## Exercise: ionisation energy and band gap for a set of films that contain fluorine

We begin with a table of 16 films that contain fluorine, giving the ionisation energy and band gap of each as calculated with PBE in the program GPAW 26.7.0.

```
crystal,crystal structure,film,ionisation energy (eV),band gap (eV)
LiHF2(11-20),R-3m,7.6 Å,8.2,7.33
CaF2(111),fluorite,6.4 Å,8.0,6.50
BaF2(111),fluorite,3.6 Å,7.1,5.64
CaMgF4(010),Cmmm,10.7 Å,8.0,5.63
SrF2(110),fluorite,10.4 Å,6.4,5.44
Na2ClF(110),P4/mmm,5.3 Å,6.9,5.12
Rb2SnF6(11-20),P-3m1,9.3 Å,8.1,4.92
Rb2K3F5(001),–,"14 Å, Rb at the surface",5.4,4.71
CsNaF2(11-20),R-3m,7.6 Å,5.6,4.68
Cs2CdF4(001),I4/mmm,22.3 Å,5.5,3.97
CaIF(11-20),P6_3/mmc,11.0 Å,5.8,3.70
SnF2(001),P4_12_12,10.6 Å,5.6,3.25
Rb2KCrF6(110),Fm-3m,9.5 Å,4.1,1.96
YTeF(100),P4/nmm,10.1 Å,4.4,0.97
Sr4N2ClF(11-20),–,"8 Å, Cl at the surface",2.5,0.71
Ge4F(0001),–,"13 Å, H-capped, F at the surface",7.1,0.00
```

Looking down the ionisation energy column, the values run from 2.5 eV for Sr4N2ClF(11-20) up to 8.2 eV for LiHF2(11-20). The band gap and the ionisation energy broadly rise together: the crystals with a larger band gap are, for the most part, those with a higher ionisation energy. Compare Rb2K3F5(001) with Ge4F(0001): Rb2K3F5(001) has the larger band gap, 4.71 eV as against 0.00 eV, and yet its ionisation energy (5.4 eV) is lower than that of Ge4F(0001) (7.1 eV).